For 11 point defects in crystals that contain oxygen I calculated the maximum atomic spin moment and gap between filled and empty levels with r2SCAN+rVV10, using VASP, and the following table sets out the results. I should add that the structures themselves were relaxed earlier with PBEsol, not with the method used for these values.

| crystal | crystal structure | defect | max. spin moment of an atom (μB) | gap between filled and empty levels (eV) |
|---|---|---|---|---|
| PaYO4 | I4_1/amd | Li interstitial, cell of 25 atoms | 0.27 | 0.0 |
| Y2TaNbO8 | C2 | P-doped, cell of 24 atoms | 0.33 | 0.7 |
| Al3GaO6 | R3 | Ga vacancy, cell of 39 atoms | 0.48 | 0.0 |
| NaRhO2 | R-3m | Pt-doped, +0.75% biaxial strain in the (0001) plane, cell of 28 atoms | 0.55 | 0.0 |
| SnO2 | P4_2/mnm | Sn vacancy, cell of 23 atoms | 0.59 | 0.0 |
| CdAs2O6 | P-31m | As vacancy, cell of 26 atoms | 0.61 | 0.6 |
| MoO3 | – | 25% Ta, sheet | 0.63 | 0.9 |
| MgZn3O4 | Pm | Cu-doped, cell of 32 atoms | 0.65 | 0.0 |
| Ta2O5 | Pmmn | 10% N | 0.66 | 0.0 |
| Cr2O3 | R-3c | Cr vacancy, cell of 39 atoms | 2.78 | 0.3 |
| MnSO4 | Cmcm | 12.5% N | 4.21 | 0.0 |

If we sort the table by maximum atomic spin moment, the Li interstitial in PaYO4 comes at one end with 0.27 μB and MnSO4 with 12.5% N at the other with 4.21 μB. I can make out no clear relation between maximum atomic spin moment and gap between filled and empty levels in this table.